### Table of mean nearest-neighbour distance and transverse speed of sound for crystals of space group Amm2

The table lists the mean nearest-neighbour distance and transverse speed of sound of 11 crystals of space group Amm2, calculated with PBEsol in the unnamed code.

| crystal | mean nearest-neighbour distance (Å) | transverse speed of sound (km/s) |
|---|---|---|
| Cs2PtI3Cl | 2.7868 | 1.07 |
| CoRh | 2.5109 | 3.14 |
| Ni2BC | 1.8035 | 2.57 |
| GaIn3P4 | 2.4529 | 2.77 |
| VWSi2Ge2 | 2.6032 | 4.16 |
| La2InSi | 2.9603 | 2.11 |
| Ta2NbN3 | 2.2090 | 4.38 |
| ZrHf3CN3 | 2.2554 | 3.84 |
| TiTa2N3 | 2.1816 | 4.25 |
| Al4SiSnO10 | 1.8306 | 4.75 |
| BaSrCu2Ge6 | 2.6374 | 2.44 |

As a rule, the transverse speed of sound is lower where the mean nearest-neighbour distance is larger, with some exceptions. VWSi2Ge2 has a larger mean nearest-neighbour distance than Ni2BC (2.6032 Å against 1.8035 Å). Its transverse speed of sound, at 4.16 km/s, is nevertheless higher than the 2.57 km/s of Ni2BC.

Calculations of this kind do not show whether all of these crystals can be made, and some exist only on paper.